## Mean nearest-neighbour distance and minimum direct gap of sheets that contain tellurium

Calculated mean nearest-neighbour distance and minimum direct gap for 9 sheets that contain tellurium (optB86b-vdW, VASP 6.6.1).

| crystal | form | mean nearest-neighbour distance (Å) | minimum direct gap (eV) |
|---|---|---|---|
| BiSbTeSe2 | single layer | 2.91 | 1.221 |
| InSbTeSe2 | single layer | 2.83 | 1.135 |
| GeBi2Te4 | single layer | 3.04 | 1.170 |
| ScSbTeSe2 | single layer | 2.78 | 1.360 |
| SbAsTeSe2 | single layer | 2.79 | 0.920 |
| GeSb2Te2Se2 | single layer | 2.87 | 0.369 |
| WTe2 | 3 layers | 2.73 | 1.053 |
| BiSbTe3 | single layer | 3.07 | 1.040 |
| WTeS | 2 layers | 2.53 | 0.501 |

In this table the minimum direct gap and the mean nearest-neighbour distance show no clear relation. Of all entries, ScSbTeSe2 shows the largest minimum direct gap (1.360 eV) and GeSb2Te2Se2 the smallest (0.369 eV).